Calculated lattice parameter a and density are given for 6 crystals of space group P-4m2 that contain phosphorus, using TPSS as implemented in VASP 6.6.1. The mean atomic mass is not a calculated result but follows from the formula.

```
crystal,a (Å),density (g/cm³),mean atomic mass (u)
In2AsP,4.284,5.0,83.88
AlInSbP,4.272,4.4,73.63
In2PN,3.891,5.5,68.66
GaInP2,4.026,4.4,61.62
GaAlP2,3.882,3.2,39.66
AlPN2,3.418,3.3,21.49
```

Where the mean atomic mass is higher, the lattice parameter a is usually larger too. Compared with GaInP2, In2PN has a higher mean atomic mass (68.66 u versus 61.62 u) and yet a smaller lattice parameter a (3.891 Å versus 4.026 Å). The largest lattice parameter a in the table belongs to In2AsP (4.284 Å), the smallest to AlPN2 (3.418 Å).